Films that contain oxygen: band gap, electron affinity, ionisation energy and mean nearest-neighbour distance

The table covers 8 films that contain oxygen. Its columns give the band gap, electron affinity, ionisation energy and mean nearest-neighbour distance, as calculated with PBEsol in Quantum ESPRESSO 7.5.

| crystal | crystal structure | film | band gap (eV) | electron affinity (eV) | ionisation energy (eV) | mean nearest-neighbour distance (Å) |
|---|---|---|---|---|---|---|
| ZrO2(001) | P4_2/mnm | 6.5 Å | 3.983 | 2.52 | 6.51 | 1.9504 |
| ZrTiO4(110) | Pmc2_1 | 3.6 Å | 3.784 | 3.65 | 7.43 | 1.8685 |
| HfTiO4(100) | P-42_1m | 9.4 Å | 3.022 | 4.54 | 7.56 | 1.8882 |
| HfNbNO3(100) | P2_1 | 9.9 Å | 2.534 | 4.50 | 7.03 | 1.9790 |
| LaInO3(100) | Pnma | 8.9 Å | 2.139 | 3.56 | 5.70 | 2.1627 |
| V2Zn2O7(110) | C2/m | 15.1 Å | 2.129 | 5.29 | 7.41 | 1.7663 |
| SnSiO4(010) | P2_1/c | 9.1 Å | 1.996 | 5.82 | 7.81 | 1.7875 |
| GeO2(001) | rutile | 7.2 Å | 0.651 | 6.38 | 7.04 | 1.8317 |

The table shows a tendency. The larger the mean nearest-neighbour distance, the smaller the electron affinity, in most cases. Compare GeO2(001) and V2Zn2O7(110). The mean nearest-neighbour distance is 1.8317 Å for GeO2(001) and 1.7663 Å for V2Zn2O7(110). The electron affinity is 6.38 eV for GeO2(001) and 5.29 eV for V2Zn2O7(110). So GeO2(001) has the larger mean nearest-neighbour distance but the larger electron affinity. Among these crystals, the mean nearest-neighbour distance is largest for LaInO3(100) and smallest for V2Zn2O7(110). The values are 2.1627 Å and 1.7663 Å.